**Calculated volumes per atom of crystals of three elements**

The volumes per atom of 12 crystals of three elements have been calculated with PBE, using VASP 6.6.1. The results are collected in the following table. The mean atomic mass in the table is not a result of the calculations but follows from the formula. Volumes obtained with PBE are usually slightly larger than measured ones, so that densities come out slightly too low.

```
crystal	structure	volume per atom (Å³)	mean atomic mass (u)
ScAl3N3	P1	13.0	24.0
Sc3B2N	P4mm	14.0	28.4
GaAlN2	Pna2_1	11.2	31.2
NbAlF3	cubic perovskite	15.6	35.4
Ga2GeO3	P-4m2	12.1	43.3
InBS3	P4/mmm	25.5	44.4
RbNaAs	P6_3mc	32.4	61.1
Mg3CdSe4	C2	27.6	62.7
Zr2SbH	P-6m2	17.7	76.3
Zn3BeTe4	P1	27.9	89.4
RbPd3As	Pm-3m	23.1	95.9
GeSn3Se	Pm-3m	33.9	101.5
```

The largest volume per atom in the table is found for GeSn3Se (33.9 Å³), the smallest for GaAlN2 (11.2 Å³). Where the mean atomic mass is higher, the volume per atom is mostly larger too. An exception is found in RbPd3As and RbNaAs: the mean atomic mass of RbPd3As is higher (95.9 u against 61.1 u), yet its volume per atom is smaller (23.1 Å³ against 32.4 Å³). A further exception is found for GaAlN2 and ScAl3N3: the mean atomic mass of GaAlN2 is higher (31.2 u against 24.0 u), yet its volume per atom is smaller (11.2 Å³ against 13.0 Å³). The mean volume per atom is 12.7 Å³ for the 3 crystals that contain nitrogen and 24.0 Å³ for all others.